# Results for films with (11-20) faces: work function and net spin moment per atom

Below are 6 films with (11-20) faces with their work function and net spin moment per atom, each calculated with PBE using CP2K 2026.2. The calculations use crystal structures relaxed beforehand with another method, PBEsol.

| crystal | crystal structure | film | work function (eV) | net moment per atom (μB) |
|---|---|---|---|---|
| CrTe(11-20) | NiAs type | 6.0 Å | 4.061 | 1.94 |
| CrSe(11-20) | NiAs type | 7.4 Å | 4.120 | 1.87 |
| MnSb(11-20) | NiAs type | 6.0 Å | 4.156 | 1.73 |
| NaCrSe2(11-20) | R-3m | 3.7 Å | 4.079 | 0.75 |
| CrCuS2(11-20) | R3m | 6.9 Å | 4.672 | 0.75 |
| NiCu(11-20) | WC type | 7.4 Å | 4.482 | 0.20 |

The net spin moment per atom and the work function mostly run in opposite directions: a larger net spin moment per atom usually comes with a smaller work function. Against the trend, the work function of MnSb(11-20) is larger than that of NaCrSe2(11-20), 4.156 eV against 4.079 eV, although its net spin moment per atom is larger, 1.73 μB against 0.75 μB. CrTe(11-20) shows the largest net spin moment per atom in the table, at 1.94 μB, while NiCu(11-20) shows the smallest net spin moment per atom, at 0.20 μB.